### Data on point defects in crystals that contain tin: defect formation energy, maximum shift of a host atom and density of states near the Fermi level

The following data cover 9 point defects in crystals that contain tin. Their defect formation energy, maximum shift of a host atom and density of states near the Fermi level were calculated with PBE, using the unnamed code.

```
crystal    crystal structure                                                                      defect  defect formation energy (eV)  max. shift of a host atom (Å)  DOS within 0.4 eV of the Fermi level (states/eV per atom)
Si2GeSn                  R3m                                         Ge-on-Sn antisite, cell of 52 atoms                         -0.36                          0.142                                                      0.093
Si5Ge3Sn6                 Cm                 Sn-on-Si antisite (next to 2 Si and 2 Sn), cell of 28 atoms                          0.15                          0.198                                                      0.114
Cu5AuSn2                Amm2                                                Au vacancy, cell of 31 atoms                          0.40                          0.256                                                      0.304
CuAuSnBi                P3m1                                                Au vacancy, cell of 35 atoms                          0.74                          0.141                                                      0.410
Cd2SnSe3               P-3m1                                         Se-on-Sn antisite, cell of 24 atoms                          1.72                          0.416                                                      0.121
GeSn3                  P-4m2  Sn interstitial, −1.6% biaxial strain in the (001) plane, cell of 33 atoms                          1.94                          3.107                                                      0.240
Si4Ge3Sn                P3m1                                           Ge interstitial, cell of 33 atoms                          1.97                          1.799                                                      0.151
GeSn                  P2_1/m                                           Sn interstitial, cell of 25 atoms                          2.09                          1.831                                                      0.251
Si6GeSnC6                R3m                                  Si vacancy (site 3 of 6), cell of 41 atoms                          5.96                          0.433                                                      0.200
```

The largest maximum shift of a host atom in the table belongs to the Sn interstitial in GeSn3, at 3.107 Å, and the smallest to the Au vacancy in CuAuSnBi, at 0.141 Å. Where the maximum shift of a host atom is larger, the defect formation energy is generally higher too. The Sn interstitial in GeSn3 is an exception: its maximum shift of a host atom is larger than that of the Si vacancy in Si6GeSnC6 (3.107 Å against 0.433 Å), yet its defect formation energy is lower (1.94 eV against 5.96 eV). The 6 crystals that contain germanium have a mean maximum shift of a host atom of 1.252 Å, against 0.271 Å for the rest. Only neutral defects are included, and their energies are stated relative to the pure elements as the source and sink of atoms.